# Calculated effective hole mass and minimum direct gap of crystals that contain sodium

The table lists the effective hole mass and minimum direct gap of 10 crystals that contain sodium, calculated with PW91 in SIESTA.

| crystal | structure | hole mass (mₑ) | minimum direct gap (eV) |
|---|---|---|---|
| NaF | CsCl type | 2.7 | 6.1 |
| NaCl | CsCl type | 1.3 | 4.6 |
| Na3LiI4 | P-43m | 1.4 | 4.0 |
| Na3BrCl2 | P-6m2 | 1.1 | 4.0 |
| NaI | rock salt | 0.8 | 3.8 |
| Na5I2Cl3 | C2/m | 1.1 | 3.6 |
| NaBr | CsCl type | 1.0 | 3.6 |
| NaLiS | half-Heusler | 0.9 | 3.1 |
| NaI | CsCl type | 0.8 | 2.8 |
| Na2Se | antifluorite | 0.8 | 2.1 |

The minimum direct gap mostly rises with the effective hole mass: a larger effective hole mass tends to come with a larger minimum direct gap. Compare NaLiS and NaI (rock salt): the effective hole mass is 0.9 mₑ against 0.8 mₑ, so larger for NaLiS, but the minimum direct gap of NaLiS, 3.1 eV, is smaller than the 3.8 eV of NaI (rock salt). In the series NaF 2.7 mₑ, NaCl 1.3 mₑ, NaBr 1.0 mₑ, NaI (CsCl type) 0.8 mₑ, one element moves down its group and the effective hole mass falls at each step.